### Table of elastic constant C13 and mean nearest-neighbour distance for crystals that contain phosphorus

I ran PBE calculations in VASP for 12 crystals that contain phosphorus. The table gives their elastic constant C13 and mean nearest-neighbour distance.

| crystal | structure | C13 (GPa) | mean nearest-neighbour distance (Å) |
|---|---|---|---|
| In4As3P | I-42m | 39.47 | 2.6265 |
| In2AsP | P-4m2 | 40.96 | 2.6160 |
| AlIn4As4P | R3m | 28.50 | 2.5878 |
| YGaP2 | P-4m2 | 49.00 | 2.5086 |
| Li3P | P6/mmm | 0.23 | 2.4505 |
| Zn3Sn2PbP6 | P-4m2 | 45.86 | 2.4437 |
| Al4As3P | I-42m | 51.97 | 2.4289 |
| ZnSnPF | P4/mmm | 38.36 | 2.3841 |
| Al4GaP5 | I-4 | 59.55 | 2.3830 |
| KAg2PS4 | I-42m | 30.94 | 2.3450 |
| BP | R-3m | 33.44 | 1.8696 |
| B4P3N | R3m | 52.41 | 1.8225 |

Al4GaP5 has the highest elastic constant C13 in the table, at 59.55 GPa. Li3P has the lowest, at 0.23 GPa. Sorting by elastic constant C13 doesn't bring the mean nearest-neighbour distance into any clear order. Al4As3P and B4P3N have nearly the same elastic constant C13, 51.97 GPa and 52.41 GPa. Their mean nearest-neighbour distance differs clearly, 2.4289 Å against 1.8225 Å.

Calculations like these do not show whether all of these crystals can be made. Some of them exist only on paper.